**Oxygen vacancies in crystals that contain oxygen: defect formation energy, outward shift of the neighbours and maximum shift of a host atom**

Using MACE at the MACE-MPA-0 level, we obtained the defect formation energy, outward shift of the neighbours and maximum shift of a host atom of 11 oxygen vacancies in crystals that contain oxygen, as listed below.

```
crystal     crystal structure                                                                                defect  defect formation energy (eV)  mean outward shift of neighbours (Å)  max. shift of a host atom (Å)
SiO2                       C2                                             O vacancy (site 3 of 5), cell of 23 atoms                          6.14                                -0.226                            0.4
AlGa2InO6                  R3                                             O vacancy (site 1 of 2), cell of 39 atoms                          4.66                                -0.056                            0.6
Mg3ZnO4                  R-3m                                   O vacancy (next to 3 Mg and 3 Zn), cell of 31 atoms                          5.64                                -0.042                            0.1
SiGeO4                   Cmmm                                   O vacancy (next to 2 Ge and 1 Si), cell of 23 atoms                          5.09                                -0.040                            0.2
Ba3HfNb2O9             P4/mmm                                             O vacancy (site 4 of 4), cell of 29 atoms                          5.78                                -0.039                            0.0
Al3GaO6                    Cm                                             O vacancy (site 1 of 6), cell of 29 atoms                          7.26                                -0.027                            0.3
Mg2ZnO3                 P-3m1  O vacancy (next to 6 Mg), +1.2% biaxial strain in the (0001) plane, cell of 23 atoms                          7.39                                 0.010                            0.0
Zn2SnO4                spinel                                                           O vacancy, cell of 27 atoms                          2.77                                 0.074                            0.2
Y2O3                    P-3m1                                             O vacancy (4-fold site), cell of 29 atoms                         -0.04                                 0.088                            0.2
LaYO3                      Cm                                             O vacancy (site 7 of 9), cell of 29 atoms                          6.33                                 0.145                            0.2
SrLaCuO4                 I4mm                                   O vacancy (next to 1 Cu and 1 La), cell of 34 atoms                          2.16                                 0.147                            0.3
```

The outward shift of the neighbours ranges from -0.226 Å for the O vacancy in SiO2 to 0.147 Å for the O vacancy in SrLaCuO4. For these crystals, knowing the outward shift of the neighbours gives little indication of the defect formation energy.